Below are the mean nearest-neighbour distance, Debye temperature, density and longitudinal speed of sound of 13 crystals of space group Cm. They were calculated with UPET, using PET-OMat-S.

| crystal | mean nearest-neighbour distance (Å) | elastic Debye temperature (K) | density (g/cm³) | longitudinal speed of sound (km/s) |
|---|---|---|---|---|
| ScGa5N6 | 1.975 | 576 | 5.404 | 7.123 |
| Co3SiSn3 | 2.418 | 295 | 7.820 | 4.335 |
| Fe3CoNi3 | 2.477 | 409 | 8.539 | 5.314 |
| AlGa4As5 | 2.489 | 328 | 4.755 | 4.865 |
| TiAlIn4As5P | 2.560 | 239 | 4.774 | 4.184 |
| PtSn3Se7S | 2.586 | 202 | 5.878 | 3.135 |
| TaAl6Cu2Mo2 | 2.628 | 403 | 6.670 | 5.687 |
| VMoSiGe3 | 2.640 | 533 | 7.417 | 6.440 |
| CdAg2SnTe3S | 2.644 | 158 | 5.558 | 3.138 |
| Al2In4Sb3As3 | 2.661 | 225 | 4.975 | 3.887 |
| NiPt3W | 2.677 | 310 | 18.753 | 4.527 |
| AlGa2InSb4 | 2.710 | 229 | 5.044 | 3.858 |
| MgZnCd4Te6 | 2.776 | 167 | 5.186 | 3.236 |

A higher longitudinal speed of sound generally went together with a higher Debye temperature. Against this tendency, the Debye temperature of TaAl6Cu2Mo2 (403 K) was lower than that of Fe3CoNi3 (409 K), even though its longitudinal speed of sound was higher (5.687 km/s against 5.314 km/s). The highest Debye temperature was found for ScGa5N6, at 576 K. The lowest Debye temperature belonged to CdAg2SnTe3S, at 158 K. The mean Debye temperature was 218 K for the 3 crystals that contain tin, and 342 K for the rest.